## Results for crystals that contain oxygen: Debye temperature and Young's modulus

Calculated with SevenNet-0 in SevenNet, the Debye temperature and Young's modulus of 12 crystals that contain oxygen are collected in the table below.

```
crystal     structure  elastic Debye temperature (K)  Young's modulus (GPa)
HfTaO4         P4/mmm                         424.80                    231
YTaSi2O8        I-4m2                         575.36                    219
TiNb3O8          Cmmm                         532.38                    189
BaSr2Nb3O9      P-3m1                         480.13                    185
SiGeN2O          P2_1                         602.34                    165
MgZn5O6            R3                         412.31                    110
Cd4SiSnO8        C2/m                         346.91                    105
Mg3Zn2CdO6         Cm                         416.44                    101
SiO2           P3_221                         569.87                     92
BeWO4           F-43m                         330.88                     68
GeO2           P3_221                         341.76                     62
ZnCuO2         P4/mmm                         280.97                     62
```

Of all entries, SiGeN2O reaches the highest Debye temperature (602.34 K) and ZnCuO2 the lowest (280.97 K). Where the Debye temperature is higher, the Young's modulus is usually higher too. Compare SiGeN2O with HfTaO4: the Debye temperature is 602.34 K against 424.80 K, while the Young's modulus is 165 GPa against 231 GPa, so SiGeN2O has the lower Young's modulus despite the higher Debye temperature. YTaSi2O8 and SiO2 match closely in Debye temperature (575.36 K, 569.87 K) yet not in Young's modulus (219 GPa, 92 GPa). The 4 crystals that contain silicon have a mean Debye temperature of 523.62 K, the others one of 402.46 K.

Some of these crystals exist only on paper, and calculations of this kind do not show which can be made.